The following table covers 15 crystals of the CdI2 type and gives their mean nearest-neighbour distance and lattice parameter c as calculated with MACE-MPA-0 in MACE.

| crystal | mean nearest-neighbour distance (Å) | c (Å) |
|---|---|---|
| W2C | 2.129 | 4.668 |
| Ta2C | 2.194 | 4.893 |
| Co2Pd | 2.497 | 6.279 |
| Co2Rh | 2.508 | 6.247 |
| Ni2Pd | 2.515 | 6.253 |
| Ni2Rh | 2.523 | 6.218 |
| NbCo2 | 2.544 | 6.427 |
| RhRu2 | 2.660 | 6.638 |
| SrSi2 | 2.673 | 5.051 |
| RhTe2 | 2.676 | 5.473 |
| TiMo2 | 2.712 | 2.783 |
| CaGe2 | 2.722 | 4.932 |
| BaSi2 | 2.746 | 5.251 |
| ZnAl2 | 2.796 | 6.855 |
| BaPb2 | 3.271 | 5.169 |

In this set the lattice parameter c does not follow the mean nearest-neighbour distance in any clear way. ZnAl2 tops the table in lattice parameter c with 6.855 Å. TiMo2 sits at the bottom with 2.783 Å. TiMo2 and CaGe2 agree closely in mean nearest-neighbour distance at 2.712 Å and 2.722 Å, but their lattice parameters c of 2.783 Å and 4.932 Å are clearly apart.